**Results for crystals that contain platinum: density and volume per atom**

For 11 crystals that contain platinum, the density and volume per atom given here were obtained from calculations with PBE+D3(BJ), performed in the unnamed plane-wave code. The mean atomic mass follows from the formula of each compound and is included for reference, not as a calculated result.

| crystal | structure | mean atomic mass (u) | density (g/cm³) | volume per atom (Å³) |
|---|---|---|---|---|
| Pt2Mo2TeSe4S3 | P3m1 | 93.48 | 7.93 | 19.6 |
| Pt3Se4S2 | R3 | 107.25 | 9.39 | 19.0 |
| Pt3SnSe7S | P3m1 | 107.40 | 8.54 | 20.9 |
| LiPtSb3 | I4mm | 113.46 | 9.19 | 20.5 |
| PtTeS | P3m1 | 118.25 | 9.74 | 20.2 |
| PtTeS | P2/m | 118.25 | 9.27 | 21.2 |
| PtTeS | P-3m1 | 118.25 | 9.75 | 20.1 |
| PtTeS | Cm | 118.25 | 9.24 | 21.2 |
| PdPtTe2Se2 | P2 | 119.11 | 9.01 | 21.9 |
| PtTeSe | P-3m1 | 133.88 | 10.21 | 21.8 |
| Pt3Te4Se2 | C2/m | 139.29 | 10.06 | 23.0 |

- The largest volume per atom in the table belongs to Pt3Te4Se2, with 23.0 Å³. The smallest volume per atom is that of Pt3Se4S2, with 19.0 Å³.
- The mean atomic mass and the volume per atom vary largely in the same direction: a higher mean atomic mass usually coincides with a larger volume per atom.
- One deviation concerns PtTeS (P-3m1) and Pt3SnSe7S. The mean atomic mass is higher for PtTeS (P-3m1), at 118.25 u against 107.40 u, but the volume per atom of PtTeS (P-3m1), 20.1 Å³, is smaller than that of Pt3SnSe7S, 20.9 Å³.